This entry collects median optical transition energy and volume per atom for 13 crystals that contain magnesium. The values come from r2SCAN calculations carried out in VASP 6.6.1. The mean atomic mass is not a calculated result but follows directly from the formula.

<table>
<tr><th>crystal</th><th>structure</th><th>median optical transition energy (eV)</th><th>volume per atom (Å³)</th><th>mean atomic mass (u)</th></tr>
<tr><td>MgSiO3</td><td>Cmcm</td><td>14.439</td><td>8.10</td><td>20.1</td></tr>
<tr><td>MgSiO3</td><td>R-3</td><td>14.331</td><td>8.74</td><td>20.1</td></tr>
<tr><td>MgO</td><td>rock salt</td><td>12.491</td><td>9.23</td><td>20.2</td></tr>
<tr><td>Mg4ZnCdO6</td><td>P-3m1</td><td>10.487</td><td>9.97</td><td>30.9</td></tr>
<tr><td>Mg4Se3O</td><td>Pm-3m</td><td>6.886</td><td>18.04</td><td>43.8</td></tr>
<tr><td>MgP4</td><td>P2_1/c</td><td>4.849</td><td>19.62</td><td>29.6</td></tr>
<tr><td>Mg4ZnHgAs4</td><td>P3m1</td><td>3.523</td><td>20.84</td><td>66.3</td></tr>
<tr><td>MgAs2P2</td><td>P2_1/c</td><td>4.348</td><td>21.59</td><td>47.2</td></tr>
<tr><td>Mg3ZnS4</td><td>P-43m</td><td>7.487</td><td>21.80</td><td>33.3</td></tr>
<tr><td>MgAs3P</td><td>Pc</td><td>4.069</td><td>22.49</td><td>56.0</td></tr>
<tr><td>Mg2Zn3TeS4</td><td>R3m</td><td>6.447</td><td>22.55</td><td>50.1</td></tr>
<tr><td>Mg4GaInAg2S8</td><td>Amm2</td><td>6.909</td><td>22.77</td><td>47.1</td></tr>
<tr><td>MgSe</td><td>zinc blende</td><td>6.854</td><td>26.18</td><td>51.6</td></tr>
</table>

In terms of median optical transition energy, MgSiO3 (Cmcm) comes top with 14.439 eV and Mg4ZnHgAs4 bottom with 3.523 eV. As a rule, though not always, a higher median optical transition energy comes with a lower mean atomic mass.

Mg4GaInAg2S8 and MgP4 run against this trend. The median optical transition energy of Mg4GaInAg2S8 is higher (6.909 eV versus 4.849 eV), while its mean atomic mass is higher (47.1 u versus 29.6 u). Crystals that contain oxygen, of which there are 5, have a mean median optical transition energy of 11.727 eV. The rest average 5.561 eV.